The numbers below are calculated, not measured. They give density of states near the Fermi level, degree of spin polarisation near the Fermi level and net spin moment per atom for 18 crystals of three elements, from PBEsol runs in SIESTA 5.4.2. I didn't relax the structures with the method used here. They had been relaxed with PBE beforehand.

```
crystal   structure  DOS within 0.2 eV of the Fermi level (states/eV per atom)  degree of spin polarisation (%)  net moment per atom (μB)
ZnCo4Pb       P-6m2                                                      1.613                             68.2                      0.88
CoNi2Pd         R3m                                                      1.352                             73.5                      0.85
FeNi6Pt        Pmm2                                                      1.319                             72.7                      0.89
VHI        P6_3/mmc                                                      1.244                            100.0                      1.00
Fe3Co2Ni      P-3m1                                                      1.232                             75.6                      2.11
NbCo6Mo      P4/mmm                                                      1.042                              2.8                      0.04
KFe2As2      I4/mmm                                                      0.867                             66.8                      0.33
MnFe3Co2     P4/mmm                                                      0.831                             22.4                      2.05
CoNi2Cu3       Pmmm                                                      0.813                             55.0                      0.45
Co6WMo       P4/mmm                                                      0.810                             11.1                      0.16
FeNiGe2      Pmc2_1                                                      0.773                             55.7                      0.30
NbMn2Al     Heusler                                                      0.770                             96.5                      0.50
HfCrC2         R-3m                                                      0.625                             56.8                      0.38
FeCoB2       Pmc2_1                                                      0.563                             63.4                      0.28
MgTi2O4      I4/mmm                                                      0.556                             95.0                      0.28
TiVO4         I-4m2                                                      0.537                             95.0                      0.16
Al2CoNi      P4/mmm                                                      0.505                             15.3                      0.13
TiCr2Ge6       C222                                                      0.387                              4.4                      0.23
```

Density of states near the Fermi level and net spin moment per atom tend to go together. Where the density of states near the Fermi level is higher, the net spin moment per atom is usually larger too. HfCrC2 and NbCo6Mo are a counterexample. With 1.042 states/eV per atom against 0.625 states/eV per atom, NbCo6Mo has the higher density of states near the Fermi level. But its net spin moment per atom is smaller: 0.04 μB, against 0.38 μB for HfCrC2.